# Crystals that contain barium, density, mean nearest-neighbour distance and formation energy

Here are calculated density, mean nearest-neighbour distance and formation energy for 13 crystals that contain barium. The calculations were done with PBEsol in GPAW. The mean atomic mass needs no calculation and follows directly from each formula.

| crystal | structure | mean atomic mass (u) | density (g/cm³) | mean nearest-neighbour distance (Å) | formation energy (eV/atom) |
|---|---|---|---|---|---|
| BaAu2 | P6/mmm | 177 | 10.737 | 3.0090 | -0.6737 |
| BaH2 | rutile | 46 | 3.192 | 2.6000 | -0.3415 |
| BaPtGe | P2_13 | 135 | 8.763 | 2.6865 | -0.8920 |
| BaAg2O2 | P-3m1 | 77 | 7.572 | 2.4965 | -0.9378 |
| BaSiB12 | P4/mmm | 21 | 3.349 | 1.8897 | 0.0314 |
| Ba2HgBi2 | Ibam | 179 | 7.652 | 3.1663 | -0.7680 |
| BaH2 | P6_3/mmc | 46 | 4.758 | 2.6607 | -0.5359 |
| BaSrAl2As2 | Pm | 71 | 4.392 | 2.7700 | -0.6218 |
| Ba2Si3Ge | Imm2 | 72 | 4.701 | 2.6849 | -0.4296 |
| BaSnTeS | Pmm2 | 104 | 5.196 | 2.8981 | -0.9825 |
| BaGe4 | I4/mmm | 86 | 5.980 | 2.8399 | -0.2997 |
| BaSrAl8 | P4/nmm | 44 | 3.267 | 2.8119 | -0.2310 |
| BaHgAs | P6_3/mmc | 138 | 7.809 | 3.0680 | -0.6763 |

Formation energy ranges from -0.9825 eV/atom for BaSnTeS up to 0.0314 eV/atom for BaSiB12. Where the mean atomic mass is higher, the formation energy is usually lower. One case against the trend: for BaAu2 the mean atomic mass is 177 u and the formation energy is -0.6737 eV/atom, for BaAg2O2 the mean atomic mass is 77 u and the formation energy is -0.9378 eV/atom. The higher mean atomic mass here comes with the higher formation energy.